Crystals that contain zinc, calculated effective hole mass and volume per atom

Calculated with PBE in VASP: effective hole mass and volume per atom for 9 crystals that contain zinc.

<table>
<tr><th>crystal</th><th>structure</th><th>hole mass (mₑ)</th><th>volume per atom (Å³)</th></tr>
<tr><td>Mg7ZnO8</td><td>P2/m</td><td>2.51</td><td>9.7</td></tr>
<tr><td>CaZn5O6</td><td>P-4m2</td><td>1.71</td><td>13.2</td></tr>
<tr><td>ZnO</td><td>rock salt</td><td>0.79</td><td>10.2</td></tr>
<tr><td>Ba2ZnS3</td><td>Pnma</td><td>0.68</td><td>27.5</td></tr>
<tr><td>Mg2ZnCd3O6</td><td>Cm</td><td>0.57</td><td>14.5</td></tr>
<tr><td>ZnBe5Cd3Hg3S12</td><td>P31m</td><td>0.41</td><td>20.5</td></tr>
<tr><td>Zn4CdTe2S3</td><td>R3m</td><td>0.22</td><td>25.0</td></tr>
<tr><td>Zn2Cd2Te3Se</td><td>Fmm2</td><td>0.15</td><td>31.1</td></tr>
<tr><td>CaZn2As2</td><td>P-3m1</td><td>0.14</td><td>21.4</td></tr>
</table>

Volume per atom tends to be smaller where effective hole mass is larger. Ba2ZnS3 and ZnBe5Cd3Hg3S12 go against this: Ba2ZnS3 has the larger effective hole mass (0.68 mₑ against 0.41 mₑ) but the larger volume per atom (27.5 Å³ against 20.5 Å³). Mg7ZnO8 has the largest effective hole mass at 2.51 mₑ. CaZn2As2 has the smallest effective hole mass at 0.14 mₑ.